## Crystals that contain niobium, computed maximum atomic spin moments

Calculated values of maximum atomic spin moments for 10 crystals that contain niobium follow. Method: LAK. Program: VASP. The structures used here were first relaxed with PBEsol. Mean atomic mass is taken from the formula, not from the calculations.

```
crystal,structure,max. spin moment of an atom (μB),mean atomic mass (u)
TiNbV2O8,Cmm2,1.466,31
NbV3O8,Immm,1.410,31
TiNbCrN3,P-3m1,2.569,39
Nb2VN3,I4/mmm,1.892,46
Ba2NbFeO6,P4/mmm,4.091,52
NbCrRu4N6,P-3m1,2.787,53
Nb2CrWN4,Amm2,2.396,60
Nb2CrWN4,Fmm2,2.370,60
Nb4Co7Ge6,Im-3m,1.449,72
Ta3NbCo8,P3m1,1.779,92
```

Ba2NbFeO6 has the largest maximum atomic spin moment in the table (4.091 μB), and NbV3O8 has the smallest maximum atomic spin moment (1.410 μB). Sorting by the mean atomic mass gives no recognizable order in the maximum atomic spin moment. Ba2NbFeO6 and NbCrRu4N6 have nearly the same mean atomic mass (52 u and 53 u) but clearly different maximum atomic spin moment (4.091 μB and 2.787 μB). Averaged over the 3 crystals that contain vanadium, the maximum atomic spin moment is 1.589 μB. Averaged over the others, it is 2.492 μB.